The table lists density of states near the Fermi level and defect formation energy for 8 nitrogen vacancies in crystals that contain nitrogen. All values were calculated with PBE in CP2K 2026.2.

```
crystal   crystal structure                                              defect  DOS within 0.4 eV of the Fermi level (states/eV per atom)  defect formation energy (eV)
TaW3N4                 Amm2  N vacancy (next to 1 Ta and 5 W), cell of 23 atoms                                                        0.4                           0.6
Zr2HfCN2               Immm                         N vacancy, cell of 29 atoms                                                        0.3                           3.4
ZrNbN2                P-3m1          N vacancy (next to 6 Zr), cell of 31 atoms                                                        0.3                           3.5
ZrHf2CN2               Imm2           N vacancy (site 2 of 2), cell of 29 atoms                                                        0.3                           3.5
Zr4HfCN4                 Cm           N vacancy (site 4 of 4), cell of 29 atoms                                                        0.3                           3.3
In2PN                   R3m                         N vacancy, cell of 27 atoms                                                        0.2                           0.2
HfTi2N3               P-3m1          N vacancy (next to 6 Ti), cell of 23 atoms                                                        0.4                           2.8
Hf5CN4                 R-3m           N vacancy (site 2 of 2), cell of 29 atoms                                                        0.3                           3.4
```

No clear link between the density of states near the Fermi level and the defect formation energy appears in these data. In the table, 5 crystals contain hafnium. Their mean defect formation energy is 3.3 eV, against 1.4 eV for the rest. The defects are neutral. Their energies refer to atoms exchanged with the pure elements.